### Crystals of space group P-6m2 that contain oxygen: band gap and elastic constant C13

The table lists band gap and elastic constant C13 for 14 crystals of space group P-6m2 that contain oxygen. All values were calculated with PBE in the unnamed plane-wave code.

| crystal | band gap (eV) | C13 (GPa) |
|---|---|---|
| AlGaIn2O6 | 1.6 | 122.7 |
| Lu2ScAlO6 | 2.9 | 120.6 |
| ScAlBi2O6 | 1.3 | 118.9 |
| Y2ScAlO6 | 3.1 | 118.0 |
| ScAlIn2O6 | 2.1 | 104.2 |
| ScGaIn2O6 | 1.7 | 101.5 |
| GaInCu2O4 | 0.3 | 95.5 |
| ZnIn2GeO6 | 0.0 | 95.3 |
| MgZnO2 | 1.2 | 94.8 |
| YGaIn2O6 | 1.3 | 90.6 |
| ZnCdO2 | 0.0 | 88.5 |
| ZnIn2SiO6 | 0.0 | 82.2 |
| GaInAg2O4 | 0.3 | 72.9 |
| CaZnO2 | 0.8 | 65.0 |

Crystals with a higher elastic constant C13 mostly have a larger band gap as well. ZnIn2GeO6 and CaZnO2 break the trend. The elastic constant C13 is higher for ZnIn2GeO6 (95.3 GPa) than for CaZnO2 (65.0 GPa). The band gap is smaller for ZnIn2GeO6 (0.0 eV) than for CaZnO2 (0.8 eV). Compare Lu2ScAlO6 and ScAlBi2O6. The elastic constant C13 is 120.6 GPa and 118.9 GPa, nearly equal. The band gap is 2.9 eV and 1.3 eV, clearly different.

Some of these crystals exist only on paper. Calculations of this kind cannot tell which ones can be made.